### Calculated values: Fermi velocities of crystals of space group P4/mmm

Calculations with AM05, performed in SIESTA, provide the Fermi velocities of the 10 crystals of space group P4/mmm shown below. The calculations start from structures previously relaxed with PBEsol. Values of the mean atomic mass come from the chemical formula alone and are not outputs of the calculations.

```
crystal  mean atomic mass (u)  mean Fermi velocity (×10⁵ m/s)
NbVN2                   42.97                            4.89
Al2NiRh                 53.89                            4.78
Al2CoRh                 53.95                            3.13
Ti2CoCu                 54.55                            2.78
Fe2CoNi                 57.33                            2.42
TiTaC2                  63.21                            7.09
HfVN2                   64.36                            4.41
CoMo                    77.44                            5.29
TiNbRu2                 85.73                            3.56
TiRu2W                 108.46                            4.52
```

Among these crystals, TiTaC2 shows the highest Fermi velocity (7.09 ×10⁵ m/s), while Fe2CoNi shows the lowest (2.42 ×10⁵ m/s). No clear relation between the mean atomic mass and the Fermi velocity is apparent in this table. For the 4 crystals that contain cobalt, the mean Fermi velocity comes to 3.40 ×10⁵ m/s, whereas the other crystals average 4.88 ×10⁵ m/s. A similar mean atomic mass, 53.89 u for Al2NiRh and 54.55 u for Ti2CoCu, does not imply a similar Fermi velocity here, since the values are 4.78 ×10⁵ m/s and 2.78 ×10⁵ m/s.